**Computed mean nearest-neighbour distance and effective electron mass for a set of crystals that contain aluminium**

For 19 crystals that contain aluminium, the mean nearest-neighbour distance and effective electron mass were calculated with PBEsol. The program used was VASP. The table below shows the results. The column with the mean atomic mass was not calculated. It is obtained from the formula of each crystal.

| crystal | mean nearest-neighbour distance (Å) | mean atomic mass (u) | electron mass (mₑ) |
|---|---|---|---|
| AlGaPbO4 (Cc) | 1.852 | 52.6 | 1.031 |
| YAlS3 (R32) | 2.488 | 42.4 | 0.681 |
| Al2AgAuO4 (P-6m2) | 1.964 | 52.9 | 0.538 |
| ScAlO3 (P3m1) | 1.877 | 24.0 | 0.446 |
| AlBiO3 (R3c) | 1.974 | 56.8 | 0.400 |
| ScAlBi2O6 (R3m) | 1.984 | 58.6 | 0.391 |
| Mg3AlGaO6 (R3m) | 1.941 | 24.1 | 0.329 |
| BaAlGaBr2O3 (P-62c) | 2.184 | 55.2 | 0.327 |
| GaAlN2 (R-3m) | 2.055 | 31.2 | 0.322 |
| AlIn3S4 (C2/m) | 2.410 | 62.5 | 0.319 |
| Al4BAs5 (Imm2) | 2.310 | 49.3 | 0.312 |
| HfAlAu (half-Heusler) | 2.689 | 134.1 | 0.309 |
| YAl3N4 (P3m1) | 1.929 | 28.2 | 0.309 |
| YAl2Ga3N6 (P3m1) | 1.948 | 36.3 | 0.241 |
| AlIn2BN4 (I-4) | 1.783 | 40.4 | 0.208 |
| Al3GaIn2N6 (Cm) | 1.940 | 38.7 | 0.193 |
| GaAlSb2 (Pmc2_1) | 2.650 | 85.1 | 0.129 |
| Al4GaAs5 (R3m) | 2.458 | 55.2 | 0.095 |
| AlGa2As2P (C2) | 2.396 | 57.9 | 0.091 |

The largest mean nearest-neighbour distance in the table belongs to HfAlAu (2.689 Å), and the smallest to AlIn2BN4 (1.783 Å). When the crystals are compared by mean atomic mass, those with a higher mean atomic mass mostly also have a larger mean nearest-neighbour distance. ScAlBi2O6 and YAlS3 do not follow this tendency. ScAlBi2O6 has the higher mean atomic mass (58.6 u against 42.4 u), but its mean nearest-neighbour distance is smaller (1.984 Å against 2.488 Å). A further exception is AlGaPbO4 compared with GaAlN2. The mean atomic mass of AlGaPbO4 is higher (52.6 u versus 31.2 u), while its mean nearest-neighbour distance is smaller (1.852 Å versus 2.055 Å). AlBiO3 and AlGa2As2P have nearly the same mean atomic mass (56.8 u and 57.9 u), but clearly different mean nearest-neighbour distances (1.974 Å and 2.396 Å).